**Crystals of two elements compared by elastic constant C13, heat capacity at 300 K and longitudinal speed of sound**

For 10 crystals of two elements, the table gives elastic constant C13, heat capacity at 300 K and longitudinal speed of sound. The values come from PET-OMAD-S calculations that I run in UPET.

```json
[
  {"crystal": "PtBi (NiAs type)", "C13 (GPa)": 80, "isobaric heat capacity at 300 K (J/(K·mol of atoms))": 25.0, "longitudinal speed of sound (km/s)": 3.197},
  {"crystal": "BaMg2 (P6_3/mmc)", "C13 (GPa)": 14, "isobaric heat capacity at 300 K (J/(K·mol of atoms))": 25.4, "longitudinal speed of sound (km/s)": 3.290},
  {"crystal": "BaSe3 (P-42_1m)", "C13 (GPa)": 21, "isobaric heat capacity at 300 K (J/(K·mol of atoms))": 25.1, "longitudinal speed of sound (km/s)": 3.334},
  {"crystal": "MgPt (WC type)", "C13 (GPa)": 115, "isobaric heat capacity at 300 K (J/(K·mol of atoms))": 23.6, "longitudinal speed of sound (km/s)": 3.687},
  {"crystal": "YTe (WC type)", "C13 (GPa)": 49, "isobaric heat capacity at 300 K (J/(K·mol of atoms))": 24.5, "longitudinal speed of sound (km/s)": 4.338},
  {"crystal": "BeF2 (P3_121)", "C13 (GPa)": 5, "isobaric heat capacity at 300 K (J/(K·mol of atoms))": 17.1, "longitudinal speed of sound (km/s)": 4.602},
  {"crystal": "SrP (P-62m)", "C13 (GPa)": 27, "isobaric heat capacity at 300 K (J/(K·mol of atoms))": 23.8, "longitudinal speed of sound (km/s)": 4.796},
  {"crystal": "CoSb (NiAs type)", "C13 (GPa)": 92, "isobaric heat capacity at 300 K (J/(K·mol of atoms))": 23.8, "longitudinal speed of sound (km/s)": 4.976},
  {"crystal": "PdO (P4_2/mmc)", "C13 (GPa)": 163, "isobaric heat capacity at 300 K (J/(K·mol of atoms))": 19.5, "longitudinal speed of sound (km/s)": 5.066},
  {"crystal": "MoGe2 (I4/mmm)", "C13 (GPa)": 84, "isobaric heat capacity at 300 K (J/(K·mol of atoms))": 23.7, "longitudinal speed of sound (km/s)": 6.116}
]
```

Crystals with a higher heat capacity at 300 K mostly have a lower longitudinal speed of sound, though not without exception. Compare MoGe2 with BeF2. The heat capacity at 300 K is 23.7 J/(K·mol of atoms) for MoGe2 and 17.1 J/(K·mol of atoms) for BeF2. The longitudinal speed of sound is 6.116 km/s and 4.602 km/s. So MoGe2 has the higher heat capacity at 300 K and yet the higher longitudinal speed of sound. Compare SrP and MoGe2. Their heat capacity at 300 K is nearly equal, 23.8 J/(K·mol of atoms) against 23.7 J/(K·mol of atoms), yet the longitudinal speed of sound is 4.796 km/s for the one and 6.116 km/s for the other. The longitudinal speed of sound is highest for MoGe2, at 6.116 km/s, and lowest for PtBi, at 3.197 km/s.